**Computed volume per atom and elastic constant C13 of crystals of space group R-3m**

For 10 crystals of space group R-3m we compute the volume per atom and elastic constant C13 with PET-MAD-S 1.6 in UPET. The table gives the values.

```
crystal     volume per atom (Å³)  C13 (GPa)
PtSn3S8                   22.988       23.9
Sr3Bi2O8                  16.966       64.7
Ra2SrP2O8                 15.206       41.2
NaSbF4                    14.132       34.3
Li4BrN                    13.742       13.1
Ti2GaC                    13.629       62.8
YInN2                     13.494      105.9
Sr3P2O8                   12.763       55.9
Zr2HfTi2N5                11.026      152.6
TaSiC2                     9.846      122.4
```

The table shows a tendency for the volume per atom to decrease as the elastic constant C13 increases. A case that does not fit is the comparison of Sr3Bi2O8 (elastic constant C13 64.7 GPa, volume per atom 16.966 Å³) with Li4BrN (elastic constant C13 13.1 GPa, volume per atom 13.742 Å³), where the higher elastic constant C13 is accompanied by a larger volume per atom. Among the crystals, PtSn3S8 reaches the largest volume per atom with 22.988 Å³, while TaSiC2 shows the smallest volume per atom with 9.846 Å³.